The data set covers 9 crystals of space group P4/mmm. For each of them the elastic constant C33, Young's modulus and elastic constant C12 were calculated in SevenNet with SevenNet-0, and the results are listed in the table.

| crystal | C33 (GPa) | Young's modulus (GPa) | C12 (GPa) |
|---|---|---|---|
| BaCaV2O6 | 232.7 | 130.7 | 119.2 |
| GaFe6Sn | 200.5 | 161.0 | 125.4 |
| La2ScTiO6 | 247.4 | 141.9 | 133.2 |
| MgZnS2 | 105.5 | 95.0 | 33.8 |
| CaZrAl2O6 | 344.3 | 286.4 | 126.7 |
| Al2NiRu | 266.5 | 139.0 | 215.0 |
| TiCrPb2O6 | 192.7 | 139.6 | 138.2 |
| ZrTaC2 | 624.6 | 380.8 | 256.2 |
| LaYGa2O6 | 294.8 | 205.1 | 129.9 |

- Looking at the Young's modulus and the elastic constant C33 side by side, the two tend to increase together: a higher Young's modulus mostly comes with a higher elastic constant C33.
- Set against Al2NiRu, GaFe6Sn breaks the pattern: with 161.0 GPa its Young's modulus is higher than the 139.0 GPa of Al2NiRu, but with 200.5 GPa its elastic constant C33 is lower than the 266.5 GPa of Al2NiRu.
- The Young's modulus is highest for ZrTaC2, with 380.8 GPa, and lowest for MgZnS2, with 95.0 GPa.